Longitudinal speed of sound, density and bulk modulus of crystals that contain tin: calculated values

I ran PET-MAD-S 1.6 calculations in UPET 0.3.1 for 10 crystals that contain tin, and the table gives their longitudinal speed of sound, density and bulk modulus. I did not calculate the mean atomic mass. It comes directly from the chemical formula.

```
crystal               longitudinal speed of sound (km/s)  density (g/cm³)  bulk modulus (GPa)  mean atomic mass (u)
Al2WSnO8 (Cm)                                      6.873            5.673              172.78                 40.38
CdCu2SnSe2S2 (P1)                                  4.166            5.278               61.92                 72.53
SnPbSe2 (P4/mmm)                                   3.373            7.036               48.33                120.96
GeSn (NiAs type)                                   3.208            6.473               55.43                 95.67
CaCuAuSn2 (P2/c)                                   3.489            7.822               66.92                107.60
SiSn (zinc blende)                                 4.613            4.449               58.12                 73.40
Nb5VSn2 (P-4m2)                                    4.918            8.615              138.08                 94.11
Si6GeSn (Cm)                                       6.426            3.378               77.64                 44.98
Ba4AlSn3 (Pmm2)                                    3.187            4.935               28.13                116.55
CdSnAsP (I2_12_12_1)                               4.172            5.204               57.49                 84.25
```

At the top of the longitudinal speed of sound range is Al2WSnO8 with 6.873 km/s, and at the bottom is Ba4AlSn3 with 3.187 km/s. Crystals with a higher longitudinal speed of sound mostly have a higher bulk modulus as well. The tendency does not hold for SiSn and CaCuAuSn2. With 4.613 km/s against 3.489 km/s, SiSn has the higher longitudinal speed of sound, but its bulk modulus, 58.12 GPa, is lower than that of CaCuAuSn2, 66.92 GPa.

The calculations here do not establish that each crystal can be made. A few of them exist only on paper.